This section reports the volume per atom and density of 11 crystals of space group Pmm2 that contain nitrogen. The values were calculated with UPET, using PET-OMat-S.

| crystal | volume per atom (Å³) | density (g/cm³) |
|---|---|---|
| Ga5InSb5N | 27.155 | 5.54 |
| Na2PC2N | 20.140 | 1.58 |
| TaNb3As2N2 | 14.408 | 9.18 |
| Y2Sc3AlIn2N8 | 12.381 | 5.71 |
| ScAlIn2N4 | 11.591 | 6.40 |
| Nb4CN3 | 11.264 | 7.84 |
| Hf3TiN4 | 11.218 | 11.83 |
| ZrNb3N4 | 11.192 | 7.90 |
| Hf3Nb5N8 | 11.188 | 10.32 |
| HfNb3N4 | 11.096 | 9.60 |
| NbW3C2N2 | 10.682 | 13.53 |

The lowest density was calculated for Na2PC2N, 1.58 g/cm³, whereas NbW3C2N2 reaches the highest density in the set, 13.53 g/cm³. When the crystals are compared in pairs, the one with the larger volume per atom usually has the lower density. Compare TaNb3As2N2 and ScAlIn2N4: the volume per atom is larger for TaNb3As2N2 (14.408 Å³ against 11.591 Å³), whereas the density of TaNb3As2N2 is higher (9.18 g/cm³ against 6.40 g/cm³). This does not follow the tendency. A larger volume per atom is found for TaNb3As2N2 than for ScAlIn2N4, yet TaNb3As2N2 has the higher density. The cause is the mean atomic mass, which is 79.7 u for TaNb3As2N2 and 44.7 u for ScAlIn2N4. Hf3TiN4 and HfNb3N4 likewise depart from the tendency. The volume per atom of Hf3TiN4 is larger (11.218 Å³ versus 11.096 Å³), but its density of 11.83 g/cm³ is higher than the 9.60 g/cm³ obtained for HfNb3N4. Because the atoms of Hf3TiN4 are heavier on average (79.9 u against 64.2 u for HfNb3N4), Hf3TiN4 is the denser crystal, its larger volume per atom notwithstanding. The mean density is 9.73 g/cm³ among the 6 crystals that contain niobium and 6.21 g/cm³ among those that do not. The calculations do not establish that every crystal listed can be made. Some of them are purely hypothetical.